Calculated band gap, electron affinity, ionisation energy and surface energy of films that contain potassium

The table lists the band gap, electron affinity, ionisation energy and surface energy of 8 films that contain potassium, calculated with PBEsol in GPAW 26.7.0.

| crystal | crystal structure | film | band gap (eV) | electron affinity (eV) | ionisation energy (eV) | surface energy (J/m²) |
|---|---|---|---|---|---|---|
| KBiS2(11-20) | R-3m | 12.3 Å | 1.8 | 2.71 | 4.46 | 0.40 |
| KTlBr2(11-20) | P-3m1 | 4.5 Å | 3.4 | 2.15 | 5.58 | 0.15 |
| KCl(001) | rock salt | 12.5 Å | 5.0 | 1.21 | 6.25 | 0.13 |
| KY2AgO4(010) | C2/m | 3.4 Å | 2.2 | 1.68 | 3.83 | 0.87 |
| KNa2Cl3(010) | Immm | 14.8 Å | 4.9 | 1.49 | 6.44 | 0.12 |
| KZnP(11-20) | P6_3/mmc | 6.1 Å | 1.1 | 2.91 | 4.01 | 0.63 |
| KHS(010) | P2_1/m | 12.2 Å | 3.1 | 1.77 | 4.91 | 0.23 |
| K3Na2Cl5(010) | Immm | 9.1 Å | 5.0 | 1.35 | 6.32 | 0.12 |

For the 3 crystals that contain chlorine, the mean surface energy is 0.12 J/m², compared with 0.46 J/m² for the others. Sorting by surface energy shows a tendency: a higher surface energy is usually paired with a lower ionisation energy.